# Table of mean nearest-neighbour distance and surface energy for films with (0001) faces

The 8 films with (0001) faces in the table are listed with their mean nearest-neighbour distance and surface energy. These were obtained from calculations with rigid-ion Morse in LAMMPS 22 Jul 2025.

```
crystal       crystal structure    film  mean nearest-neighbour distance (Å)  surface energy (J/m²)
ZnSnO3(0001)                R-3   9.5 Å                                 1.99                   0.88
MgO(0001)              P6_3/mmc   8.5 Å                                 2.02                   0.88
TiZnO3(0001)                R-3   9.2 Å                                 1.93                   0.98
MgTiO3(0001)                R-3  18.5 Å                                 1.93                   1.09
MgSiO3(0001)                R-3  13.7 Å                                 1.78                   1.51
TiNiO3(0001)                R-3   9.2 Å                                 1.84                   1.72
SiO2(0001)               P3_221   9.2 Å                                 1.55                   2.58
Al2O3(0001)                R-3c  10.8 Å                                 1.76                   2.74
```

The mean nearest-neighbour distance ranges from 1.55 Å for SiO2(0001) to 2.02 Å for MgO(0001). A higher surface energy generally goes with a smaller mean nearest-neighbour distance. An exception: TiNiO3(0001), with a higher surface energy than MgSiO3(0001) (1.72 J/m² against 1.51 J/m²), has a mean nearest-neighbour distance of 1.84 Å, which is larger than the 1.78 Å of MgSiO3(0001).